The table lists the calculated electron affinity, surface energy and ionisation energy of 6 films that contain ruthenium. All values were obtained with PBEsol in VASP 6.6.1.

| crystal | crystal structure | film | electron affinity (eV) | surface energy (J/m²) | ionisation energy (eV) |
|---|---|---|---|---|---|
| RuAs2(010) | Pnnm | 15.4 Å | 4.85 | 1.6 | 5.0 |
| RuWO4(100) | P-42_1m | 9.5 Å | 5.60 | 1.6 | 5.6 |
| RuAsN(100) | Pmn2_1 | 5.7 Å | 4.72 | 1.5 | 4.8 |
| Sr2HfRuO6(100) | I4/m | 5.6 Å | 3.95 | 1.3 | 4.0 |
| RuSe2(001) | Pa-3 | 6.0 Å | 4.41 | 1.2 | 4.9 |
| RuTe2(010) | Pnnm | 6.4 Å | 4.69 | 1.1 | 4.8 |

For RuAsN(100) and RuTe2(010), nearly identical electron affinities (4.72 eV vs 4.69 eV) are accompanied by distinctly different surface energies (1.5 J/m² vs 1.1 J/m²). Where the electron affinity is larger, the surface energy is mostly higher too. An exception to this trend is RuTe2(010): its electron affinity is larger than that of Sr2HfRuO6(100) (4.69 eV vs 3.95 eV), yet its surface energy is lower (1.1 J/m² vs 1.3 J/m²).